This table covers 12 crystals that contain boron. Its columns give the minimum direct gaps. The numbers come from r2SCAN calculations run in GPAW 26.7.0. All structures had been relaxed in advance. That relaxation used PBE, a different method. The column with the mean atomic mass needs no calculation. You can get it from the formula alone.

```
crystal    structure  mean atomic mass (u)  minimum direct gap (eV)
BN          wurtzite                    12                      8.9
KBe2BO3F2        R32                    17                      6.6
AlBP2            R3m                    25                      1.7
LiBC        P6_3/mmc                    10                      1.6
LiBS2            R3m                    20                      1.5
GaBP2            R3m                    36                      1.4
Al3InB2N6       P3m1                    25                      1.3
B4SbAsP2          Cm                    38                      1.2
GaBSbAs          R3m                    69                      1.0
Al2GaBAs4         Pm                    54                      0.7
CuBS2            R3m                    35                      0.4
InBP2            R3m                    47                      0.4
```

Now compare the mean atomic mass with the minimum direct gap. Crystals with a higher mean atomic mass mostly have a smaller minimum direct gap. This is a tendency, not a strict rule. Here is one exception. The mean atomic mass of GaBSbAs is 69 u, and that of CuBS2 is 35 u. So GaBSbAs has the higher mean atomic mass. But the minimum direct gap of GaBSbAs is larger: 1.0 eV, compared with 0.4 eV for CuBS2. Likewise, KBe2BO3F2 and LiBC do not fit the tendency. The mean atomic mass of KBe2BO3F2, 17 u, is higher than the 10 u of LiBC. Even so, KBe2BO3F2 has the larger minimum direct gap. Its value is 6.6 eV, while LiBC has 1.6 eV. In AlBP2 1.7 eV, GaBP2 1.4 eV, InBP2 0.4 eV, the other elements stay the same. Only one element moves down a group. The minimum direct gap goes down at every step of this series. Not every crystal here has been made. Some exist only on paper, and calculations of this kind cannot tell us which ones can be.